## Results for crystals that contain nitrogen: density and volume per atom

This table covers 8 crystals that contain nitrogen. The density and volume per atom shown for each were computed with PBEsol, and the runs were done in VASP.

| crystal | density (g/cm³) | volume per atom (Å³) |
|---|---|---|
| K6I3N (Fm-3m) | 2.46 | 42.47 |
| Ta2Nb3VN6 (P3m1) | 10.41 | 10.31 |
| Al3InN4 (P6_3mc) | 4.52 | 11.57 |
| TiNb3N2 (Imm2) | 7.51 | 13.07 |
| Hf3W5N8 (Pmm2) | 15.61 | 10.42 |
| KAg2BN2 (I4/mmm) | 5.56 | 14.61 |
| MnN2O6 (Pa-3) | 2.66 | 12.41 |
| YSc2Ga2N5 (R-3m) | 5.82 | 11.07 |

As a rule, the volume per atom is smaller where the density is higher, with some exceptions. One exception is TiNb3N2, with a density of 7.51 g/cm³ and a volume per atom of 13.07 Å³, compared with Al3InN4, with a density of 4.52 g/cm³ and a volume per atom of 11.57 Å³. Its density is higher, but its volume per atom is larger.

The higher density of TiNb3N2 comes from the mass of its atoms. Their average is 59.10 u, against 31.47 u for Al3InN4, which more than makes up for the larger volume per atom of TiNb3N2. The volume per atom is largest for K6I3N, with 42.47 Å³, and smallest for Ta2Nb3VN6, with 10.31 Å³.